Calculated values of minimum direct gap and refractive index are given below for 13 crystals of three elements. All calculations used PBEsol and were run in VASP.

| crystal | structure | minimum direct gap (eV) | long-wavelength refractive index |
|---|---|---|---|
| SrTiO3 | I4/mcm | 1.9 | 2.52 |
| NaBrO3 | P2_13 | 4.4 | 1.70 |
| AlInO3 | Imma | 1.9 | 2.11 |
| Zr3SiO8 | P-4m2 | 1.7 | 2.36 |
| BiSbO4 | Cmmm | 1.9 | 2.53 |
| CdTiO3 | R-3 | 3.1 | 2.40 |
| Al2GaN3 | P6_3mc | 3.2 | 2.22 |
| Ge3SnO8 | P2 | 1.6 | 2.16 |
| SrZrO3 | Imma | 3.7 | 2.16 |
| SrHfO3 | R-3c | 4.1 | 2.11 |
| GaAl3N4 | P-43m | 3.3 | 2.21 |
| LiSi2N3 | Cmc2_1 | 5.5 | 2.08 |
| CsYF4 | R-3m | 7.2 | 1.56 |

CsYF4 shows the largest minimum direct gap in the table, at 7.2 eV, whilst Ge3SnO8 shows the smallest, at 1.6 eV. Broadly, refractive index and minimum direct gap move in opposite directions: where the refractive index is higher, the minimum direct gap is usually smaller.

Compare CdTiO3 with Ge3SnO8: refractive index 2.40 against 2.16, minimum direct gap 3.1 eV against 1.6 eV. Here the higher refractive index comes with a larger minimum direct gap, contrary to the tendency. AlInO3 and LiSi2N3 have nearly the same refractive index (2.11 and 2.08) but clearly different minimum direct gaps (1.9 eV and 5.5 eV).